**Data brief: surface energy, electron affinity, ionisation energy and band gap of films that contain aluminium**

Below are 16 films that contain aluminium with their surface energy, electron affinity, ionisation energy and band gap. All values were calculated with PBEsol using VASP 6.6.1.

| crystal | crystal structure | film | surface energy (J/m²) | electron affinity (eV) | ionisation energy (eV) | band gap (eV) |
|---|---|---|---|---|---|---|
| Al2AsN(010) | Cm | 7.1 Å | 0.56 | 3.93 | 4.470 | 0.54 |
| AlInSbP(11-20) | R3m | 10.5 Å | 0.38 | 4.44 | 4.736 | 0.29 |
| AlGaIn2Sb4(11-20) | P3m1 | 8.9 Å | 0.41 | 3.89 | 4.870 | 0.98 |
| GaAlAs2(110) | Pmn2_1 | 3.6 Å | 0.96 | 4.77 | 5.053 | 0.28 |
| AlGaSbP(11-20) | P3m1 | 6.1 Å | 0.55 | 4.68 | 5.058 | 0.38 |
| Al2B3P5(010) | Cm | 5.1 Å | 1.15 | 4.93 | 5.085 | 0.15 |
| AlGaB2N4(11-20) | P3m1 | 5.7 Å | 0.61 | 3.07 | 5.138 | 2.07 |
| AlGa3As2P2(010) | Cm | 9.8 Å | 0.80 | 4.45 | 5.218 | 0.77 |
| AlIn2P3(010) | Imm2 | 6.1 Å | 0.78 | 4.68 | 5.255 | 0.57 |
| AlBN2(010) | Pmc2_1 | 10.0 Å | 2.92 | 3.22 | 5.306 | 2.09 |
| AlGa3In2N6(10-10) | P31m | 14.8 Å | 1.59 | 4.25 | 5.479 | 1.23 |
| AlInP2(11-20) | R3m | 6.0 Å | 0.84 | 4.92 | 5.487 | 0.56 |
| InAlN2(010) | Pna2_1 | 16.6 Å | 1.88 | 4.30 | 5.647 | 1.34 |
| Al5InP6(010) | Cm | 11.7 Å | 0.98 | 4.52 | 5.665 | 1.15 |
| AlInSe3(11-20) | R3c | 13.3 Å | 0.41 | 5.07 | 5.926 | 0.86 |
| TaAlO4(001) | C2/m | 6.1 Å | 0.88 | 2.54 | 6.881 | 4.34 |

The electron affinity and the band gap broadly run in opposite directions: crystals with a larger electron affinity generally have a smaller band gap. Compare AlInSe3(11-20) with AlInSbP(11-20): the electron affinity is 5.07 eV against 4.44 eV, so larger for AlInSe3(11-20), while the band gap of AlInSe3(11-20) is larger, 0.86 eV against 0.29 eV. TaAlO4(001) has the largest band gap (4.34 eV), while Al2B3P5(010) has the smallest band gap (0.15 eV). Of the entries, 7 contain phosphorus. Their mean band gap is 0.55 eV, compared with 1.53 eV for the others.